Table of electron affinity and minimum direct gap for films that contain phosphorus

What follows are calculated electron affinity and minimum direct gap for 6 films that contain phosphorus. I did the calculations in VASP at the vdW-DF-cx level. The crystal structures I started from were relaxed with PBE.

| crystal | crystal structure | film | electron affinity (eV) | minimum direct gap (eV) |
|---|---|---|---|---|
| AuPS4(100) | I-4 | 13.1 Å | 5.3 | 0.6 |
| AlGaTlP3(010) | Imm2 | 6.0 Å | 4.9 | 0.9 |
| AlPO4(001) | P2_1 | 9.0 Å | 4.2 | 3.8 |
| AlIn2P3(11-20) | P3m1 | 8.2 Å | 4.1 | 1.5 |
| Al5As2P3(100) | Imm2 | 4.0 Å | 3.8 | 2.2 |
| BaGaCuP2(100) | I-4m2 | 7.9 Å | 3.5 | 0.2 |

In this table, minimum direct gap does not follow electron affinity in any consistent direction. The spread in minimum direct gap is set by AlPO4(001), at 3.8 eV, and BaGaCuP2(100), at 0.2 eV.